## Crystals of space group P4/mmm, calculated volume per atom and density

Calculated volume per atom and density for 13 crystals of space group P4/mmm. Method PBE, program VASP. The mean atomic mass needs no calculation and is given from the formula.

```
crystal    mean atomic mass (u)  volume per atom (Å³)  density (g/cm³)
Al2Ge3B3N                    35                  13.4             4.37
ZrZnN                        57                  14.4             6.55
Zn4SnN                       66                  17.1             6.37
Er4Cl                       141                  36.8             6.36
Ag3Sb2                      113                  28.8             6.54
ScAl2As3                     54                  23.9             3.75
AuPb5                       205                  37.8             9.02
La2Hf2O                     130                  22.2             9.73
HfB10                        26                   9.6             4.53
In2SiH2                      52                  17.9             4.83
In3As                       105                  26.2             6.63
LaTaTl3                     187                  31.3             9.90
ZrH2                         31                   9.4             5.49
```

Of all entries, LaTaTl3 has the highest density and ScAl2As3 the lowest (9.90 g/cm³ and 3.75 g/cm³). Where the mean atomic mass is higher, the density is mostly higher too. Exception: Er4Cl has the higher mean atomic mass (141 u vs 57 u for ZrZnN), but its density is lower (6.36 g/cm³ vs 6.55 g/cm³). Er4Cl is the less dense of the two even though its atoms are heavier. The reason is space: the volume per atom is 36.8 Å³ for Er4Cl, against 14.4 Å³ for ZrZnN.